The table holds calculated maximum atomic spin moments for 20 crystals of space group C2/c. The method was r2SCAN, and the program was VASP 6.6.1. The structures used here come from an earlier relaxation with PBE+U. Unlike the other values, the mean atomic mass follows directly from the formula.

```
crystal     mean atomic mass (u)  max. spin moment of an atom (μB)
Cs4V2O5                    64.87                              1.66
Cs3RbCo2O5                 62.01                              2.81
Cs3VGe2O7                  54.38                              1.82
Rb3MnAgO4                  53.69                              3.61
Sr3LaVO6                   49.88                              1.76
Ba3NiSi2O8                 46.77                              1.74
Cr2AgPbF9                  45.39                              2.87
Cr4HgO7                    43.38                              2.97
CsMnNiF5                   42.69                              4.59
NaFe2PbF9                  39.45                              4.27
SrInFeF7                   39.13                              3.69
NaV2PbF9                   38.70                              1.89
Nb2ZnCo2O8                 38.23                              2.62
Na5Mn3AgO6                 32.24                              4.38
K4V2O5                     30.75                              1.65
V2Se2O11                   29.05                              0.00
TiFeO2F2                   28.95                              3.65
NaV2CuO6                   28.44                              0.00
Ca4CrO6                    28.03                              1.99
NaMnSi2O6                  23.01                              3.75
```

A similar mean atomic mass does not mean a similar maximum atomic spin moment. TiFeO2F2 and NaV2CuO6 show this. Their mean atomic mass values are 28.95 u and 28.44 u. Their maximum atomic spin moment values are 3.65 μB and 0.00 μB. There is no clear connection between the mean atomic mass and the maximum atomic spin moment in these data. Take the 7 crystals that contain vanadium. Their maximum atomic spin moment is 1.25 μB on average. The remaining crystals average 3.30 μB.